A table of calculated minimum direct gap, electron affinity and ionisation energy for films that contain oxygen

Calculations with HSE03 in the unnamed plane-wave code gave the minimum direct gap, electron affinity and ionisation energy for 8 films that contain oxygen, which are tabulated below. The crystal structures had been relaxed with PBE before these calculations.

| crystal | crystal structure | film | minimum direct gap (eV) | electron affinity (eV) | ionisation energy (eV) |
|---|---|---|---|---|---|
| CO2(001) | P4_12_12 | 9.9 Å | 7.52 | 3.04 | 10.420 |
| NaNbO3(10-11) | R-3 | 17.9 Å | 5.20 | 2.38 | 7.465 |
| ScTaO4(010) | C2/c | 16.2 Å | 4.97 | 2.62 | 7.512 |
| SrTiO3(100) | I4/mcm | 5.6 Å | 4.41 | 1.90 | 6.292 |
| Sr2ZrSnO6(100) | P4/mbm | 5.8 Å | 4.04 | 2.38 | 6.300 |
| TiWO5(100) | Pmn2_1 | 5.7 Å | 3.55 | 5.11 | 8.000 |
| ZnAlInO4(11-20) | R3m | 8.2 Å | 2.93 | 3.96 | 6.867 |
| SrZn2CdO4(110) | – | 9 Å, Sr at the surface | 1.86 | 1.97 | 2.873 |

The extremes of the electron affinity were 5.11 eV for TiWO5(100) and 1.90 eV for SrTiO3(100). In general, a higher ionisation energy went together with a larger electron affinity, although not in every case.

Against this tendency, the ionisation energy of ScTaO4(010) (7.512 eV) exceeded that of ZnAlInO4(11-20) (6.867 eV), while the electron affinity of ScTaO4(010), at 2.62 eV, was smaller than that of ZnAlInO4(11-20), at 3.96 eV. For the 3 crystals that contain strontium, the mean electron affinity came to 2.08 eV. For the remaining crystals it came to 3.42 eV.